This section reports the minimum direct gap and mean nearest-neighbour distance of 17 crystals of space group I-4m2. The values were computed at the r2SCAN+D3(BJ)-ATM level using the unnamed plane-wave code.

\begin{tabular}{lrr}
\hline
crystal & minimum direct gap (eV) & mean nearest-neighbour distance (Å) \\
\hline
Zn2CdTe3 & 1.532 & 2.67 \\
Ga3Sb2As & 0.370 & 2.56 \\
Ga3Sb2P & 0.508 & 2.52 \\
Ga3SbAs2 & 0.530 & 2.49 \\
Ga3As2P & 1.465 & 2.40 \\
HfTiSi2S8 & 1.272 & 2.19 \\
Li2MgZrO4 & 3.868 & 2.09 \\
ZrTiO4 & 2.938 & 1.98 \\
HfTiO4 & 2.928 & 1.98 \\
Hf2SiSnO8 & 4.227 & 1.83 \\
TiSiO4 & 2.831 & 1.79 \\
Hf2SiGeO8 & 5.723 & 1.75 \\
SiGeSn2O8 & 2.585 & 1.75 \\
LaTaSi2O8 & 3.568 & 1.74 \\
Ti2SiGeO8 & 3.153 & 1.72 \\
YTaSi2O8 & 4.070 & 1.71 \\
LuTaSi2O8 & 4.130 & 1.71 \\
\hline
\end{tabular}

Hf2SiGeO8 and LaTaSi2O8 have nearly the same mean nearest-neighbour distance, at 1.75 Å and 1.74 Å. Their minimum direct gaps, however, differ clearly: 5.723 eV and 3.568 eV. A larger mean nearest-neighbour distance usually goes together with a smaller minimum direct gap in this table. The tendency does not hold for Li2MgZrO4 and SiGeSn2O8: Li2MgZrO4 has the larger mean nearest-neighbour distance, 2.09 Å against 1.75 Å, but a larger minimum direct gap, 3.868 eV against 2.585 eV.